**Worked example with films with (001) faces that contain silicon: mean nearest-neighbour distance, work function and surface energy**

Below you will find 13 films with (001) faces that contain silicon. Their mean nearest-neighbour distance, work function and surface energy were calculated with PBE, and VASP was the program used.

```
crystal        crystal structure    film  mean nearest-neighbour distance (Å)  work function (eV)  surface energy (J/m²)
SrSi(001)                   Cmcm  12.1 Å                               2.8310                2.85                   0.59
NiSi(001)                  P2_13  11.3 Å                               2.3344                4.71                   0.82
PdSi(001)                 P4/nmm   5.0 Å                               2.4605                4.36                   0.97
RhSi(001)                  P2_13   9.4 Å                               2.4488                4.53                   1.37
HfSi2(001)                  Cmcm   5.5 Å                               2.5381                4.33                   1.63
TiSi2(001)                  Cmcm   3.6 Å                               2.4522                4.32                   1.69
Co2SiGe(001)                P2_1   9.1 Å                               2.2951                4.48                   1.82
CoSi(001)                  P2_13   4.4 Å                               2.2894                4.61                   1.87
WMo2Si6(001)                C222  13.2 Å                               2.5216                4.21                   1.95
W2MoSi6(001)                C222   6.6 Å                               2.5356                4.34                   2.06
RuSi(001)                  P2_13   7.1 Å                               2.4299                4.69                   2.12
HfSi(001)                   Pnma   7.9 Å                               2.5550                4.03                   2.32
Ta3Si5Ge(001)                 C2  19.9 Å                               2.5727                4.27                   2.35
```

Among these crystals, NiSi(001) has the largest work function (4.71 eV). The smallest value, 2.85 eV, is found for SrSi(001). As a general pattern, the mean nearest-neighbour distance tends to be smaller where the work function is larger. Some crystals may not follow it. Exceptions do occur, such as NiSi(001) compared with CoSi(001). With 4.71 eV against 4.61 eV, NiSi(001) has the larger work function, but its mean nearest-neighbour distance (2.3344 Å) is larger than that of CoSi(001) (2.2894 Å).